Crystals of space group P3m1 that contain sulfur: density and volume per atom

Listed below are density and volume per atom of 20 crystals of space group P3m1 that contain sulfur. Every value was calculated with PET-OMat-S using UPET.

<table>
<tr><th>crystal</th><th>density (g/cm³)</th><th>volume per atom (Å³)</th></tr>
<tr><td>NaLiS2</td><td>2.0</td><td>19.7</td></tr>
<tr><td>Ca3SiS</td><td>2.1</td><td>29.1</td></tr>
<tr><td>Mg8Se3S5</td><td>2.5</td><td>24.5</td></tr>
<tr><td>NaLiSeS</td><td>2.7</td><td>21.4</td></tr>
<tr><td>Mg5PbS6</td><td>2.9</td><td>24.9</td></tr>
<tr><td>Mg7CdTe2S6</td><td>2.9</td><td>26.0</td></tr>
<tr><td>Mg8Te2Se3S3</td><td>3.0</td><td>27.1</td></tr>
<tr><td>Na2Li2Se3S</td><td>3.1</td><td>22.3</td></tr>
<tr><td>MgZn7Se2S6</td><td>4.0</td><td>21.4</td></tr>
<tr><td>Mg2Pb2SeS3</td><td>4.4</td><td>29.9</td></tr>
<tr><td>MgCd2HgS4</td><td>4.7</td><td>25.6</td></tr>
<tr><td>ZnCd3SeS3</td><td>4.7</td><td>25.5</td></tr>
<tr><td>Cd4TeSe2S</td><td>5.2</td><td>30.5</td></tr>
<tr><td>Zn3HgSeS3</td><td>5.2</td><td>22.7</td></tr>
<tr><td>MgCd2Se2S</td><td>5.6</td><td>21.8</td></tr>
<tr><td>MgHg2S3</td><td>5.6</td><td>25.6</td></tr>
<tr><td>ZnPb2Te2S</td><td>5.9</td><td>36.0</td></tr>
<tr><td>CuHgSeS</td><td>6.6</td><td>23.6</td></tr>
<tr><td>Hg6TeS5</td><td>7.2</td><td>28.5</td></tr>
<tr><td>MnWSeS</td><td>9.2</td><td>15.8</td></tr>
</table>

In this table the density and the volume per atom show no clear relation. The density follows from two numbers: the mean atomic mass in u and the volume per atom in Å³. Their ratio, multiplied by 1.6605, is the density in g/cm³. With 9.2 g/cm³, MnWSeS has the highest density in the table, while NaLiS2 has the lowest, 2.0 g/cm³.